## Data for films that contain cadmium: surface energy and band gap

The table below lists the surface energy and band gap of 7 films that contain cadmium, as I calculated them with LDA in CP2K 2026.2.

```
crystal         crystal structure    film  surface energy (J/m²)  band gap (eV)
Cd2TeSe(11-20)                R3m   4.5 Å                    0.3          1.992
CdPbSeS(11-20)                R3m   8.0 Å                    0.4          1.389
CdZnS2(11-20)                 R3m   5.9 Å                    0.5          2.120
CdGeAs2(110)                I-42d  12.6 Å                    0.7          0.616
CdSnAs2(11-20)               R-3m   6.0 Å                    0.8          0.000
CdO(001)                rock salt  21.2 Å                    0.9          0.000
CdAg(110)               CsCl type  11.7 Å                    1.0          0.000
```

The band gap and the surface energy tend to move in opposite directions, with some exceptions. I note CdZnS2(11-20) and Cd2TeSe(11-20) as one departure from the rule. The band gap of CdZnS2(11-20) (2.120 eV) is larger than that of Cd2TeSe(11-20) (1.992 eV), and still its surface energy, 0.5 J/m², is higher than 0.3 J/m². The surface energy ranges from 0.3 J/m² for Cd2TeSe(11-20) to 1.0 J/m² for CdAg(110).